# Table of computed bulk modulus, mean nearest-neighbour distance and band gap for crystals that contain selenium

Listed below are 8 crystals that contain selenium together with their bulk modulus, mean nearest-neighbour distance and band gap. These quantities were computed with AM05, and the calculations were run in SIESTA. The mean atomic mass requires no calculation of the crystal, since it is fixed by the chemical formula.

| crystal | structure | bulk modulus (GPa) | mean atomic mass (u) | mean nearest-neighbour distance (Å) | band gap (eV) |
|---|---|---|---|---|---|
| Bi2SeO2 | I4/mmm | 84.0 | 105.8 | 2.533 | 0.363 |
| Ge3SeS2 | P-3m1 | 64.8 | 60.2 | 2.720 | 0.000 |
| HgSe | zinc blende | 64.3 | 139.8 | 2.696 | 0.000 |
| Hg2TeSe | P-4m2 | 53.5 | 151.9 | 2.703 | 0.000 |
| Mg3ZnSe4 | P-43m | 51.0 | 56.8 | 2.517 | 2.297 |
| CdSe | wurtzite | 49.2 | 95.7 | 2.661 | 0.724 |
| NbCu3Se4 | P-43m | 35.0 | 74.9 | 2.455 | 1.412 |
| LiInSe | P4/mmm | 26.0 | 66.9 | 2.676 | 0.000 |

A larger band gap is, for the most part, accompanied by a smaller mean nearest-neighbour distance. A counterexample is provided by Mg3ZnSe4 and NbCu3Se4. With a band gap of 2.297 eV, Mg3ZnSe4 exceeds the 1.412 eV of NbCu3Se4 in this respect, yet its mean nearest-neighbour distance is larger: 2.517 Å, as opposed to 2.455 Å for NbCu3Se4.